The table lists the elastic constant C33 and maximum atomic spin moment of 8 crystals of space group P-6m2, calculated with PBEsol in the unnamed plane-wave code.

| crystal | C33 (GPa) | max. spin moment of an atom (μB) |
|---|---|---|
| GdYN2 | 287.31 | 6.785 |
| CoCu2Ag | 260.83 | 1.702 |
| HfCrN2 | 580.49 | 1.496 |
| Ce2BeAs2Te | 81.25 | 0.879 |
| Co3Ge2 | 367.35 | 0.786 |
| Ti3CrN4 | 695.53 | 0.335 |
| NbVC2 | 697.33 | 0.296 |
| TiTaCN | 755.18 | 0.256 |

GdYN2 has the largest maximum atomic spin moment in the table, 6.785 μB, and TiTaCN the smallest, 0.256 μB. In most cases, a crystal with a higher elastic constant C33 has a smaller maximum atomic spin moment. Compare GdYN2 with Ce2BeAs2Te. The elastic constant C33 of GdYN2 is higher (287.31 GPa against 81.25 GPa), while its maximum atomic spin moment is larger (6.785 μB against 0.879 μB).